### Calculated band gap, mean nearest-neighbour distance and density for crystals of space group I4_1/amd

For 12 crystals of space group I4_1/amd, the band gap, mean nearest-neighbour distance and density were calculated with RPBE, using SIESTA 5.4.2, and the results are collected in the following table. The mean atomic mass follows from the formula and is therefore not a calculated result.

```
crystal,band gap (eV),mean atomic mass (u),mean nearest-neighbour distance (Å),density (g/cm³)
ZrSiO4,4.4,30.6,1.736,4.46
SiO2,5.4,20.0,1.777,3.70
CaCrO4,2.3,26.0,1.799,2.94
TiO2,2.1,26.6,1.962,3.69
NbO2,0.0,41.6,2.030,5.64
ScAlN2,1.0,25.0,2.062,4.03
ZrO2,3.8,41.1,2.098,4.58
NaLuO2,3.8,57.5,2.282,6.97
NaYO2,4.2,36.0,2.321,4.16
SrSi2,0.0,47.9,2.650,3.34
TiAl,0.0,37.4,2.747,3.71
NbAl,0.0,59.9,2.799,5.79
```

A tendency can be seen in the table: a larger mean nearest-neighbour distance mostly comes with a higher mean atomic mass. An exception is ScAlN2. Its mean nearest-neighbour distance of 2.062 Å exceeds the 1.736 Å of ZrSiO4, but its mean atomic mass, 25.0 u, is lower than that of ZrSiO4, 30.6 u.

As is usual for RPBE, the calculated band gaps are expected to be smaller than measured values.